For 10 crystals that contain gallium, the Young's modulus, band gap and formation energy below were computed with PBEsol using the unnamed plane-wave code.

| crystal | Young's modulus (GPa) | band gap (eV) | formation energy (eV/atom) |
|---|---|---|---|
| MgZnAl2Ga2O8 (Imm2) | 231.21 | 3.5 | -2.448 |
| AlGa2Cu3O6 (C2/m) | 182.15 | 1.3 | -1.618 |
| LaGa3Pt (I4mm) | 101.81 | 0.0 | -0.849 |
| LiGaSnS4 (I-4) | 39.05 | 2.2 | -0.743 |
| AlGaAg2S4 (Aem2) | 54.17 | 0.4 | -0.590 |
| AlGa3Cd4As4S4 (R3m) | 76.09 | 0.7 | -0.500 |
| Al10GaInAs12 (Amm2) | 98.03 | 1.3 | -0.401 |
| Ga6P5N (P31m) | 142.09 | 0.6 | -0.370 |
| GaIn6As7 (R3m) | 70.80 | 0.0 | -0.199 |
| Ga3InN4 (I4/mmm) | 324.20 | 0.0 | -0.006 |

The highest Young's modulus belongs to Ga3InN4 (324.20 GPa), the lowest to LiGaSnS4 (39.05 GPa). These data show no clear trend of Young's modulus with formation energy. The 3 crystals that contain sulfur average 56.44 GPa in Young's modulus, the others 164.33 GPa. PBEsol usually gives band gaps smaller than those measured. Such calculations cannot tell whether each of these crystals can be made. Some exist only on paper.